Notes on maximum shift of a host atom and outward shift of the neighbours in phosphorus vacancies

Table of maximum shift of a host atom and outward shift of the neighbours, calculated with PBEsol in VASP, covering 9 phosphorus vacancies.

\begin{tabular}{lrrrr}
\hline
crystal & crystal structure & defect & max. shift of a host atom (Å) & mean outward shift of neighbours (Å) \\
\hline
AlInP2 & P-4m2 & P vacancy (next to 4 Al), cell of 31 atoms & 0.195 & -0.17 \\
Cu3PSe4 & Pmn2\_1 & P vacancy, cell of 31 atoms & 0.290 & -0.17 \\
OsP2 & Pnnm & P vacancy, cell of 23 atoms & 0.303 & 0.15 \\
Fe2P & P-62m & P vacancy (site 2 of 2), cell of 26 atoms & 0.322 & -0.14 \\
Ga4As3P & Amm2 & P vacancy, cell of 31 atoms & 0.345 & -0.21 \\
B3Sb2P & P3m1 & P vacancy, +1\% biaxial strain in the (0001) plane, cell of 53 atoms & 0.443 & 0.31 \\
AlInAsP & Pmm2 & P vacancy, cell of 31 atoms & 0.510 & -0.18 \\
In6AsP5 & C222 & P vacancy (site 1 of 3), cell of 23 atoms & 0.656 & -0.17 \\
GaInP2 & R3m & P vacancy (next to 3 Ga and 1 In), cell of 27 atoms & 0.876 & -0.12 \\
\hline
\end{tabular}

In this table the maximum shift of a host atom and the outward shift of the neighbours show no clear relation. Split by whether they contain indium: 4 crystals do, with a mean maximum shift of a host atom of 0.559 Å, and the rest average 0.341 Å.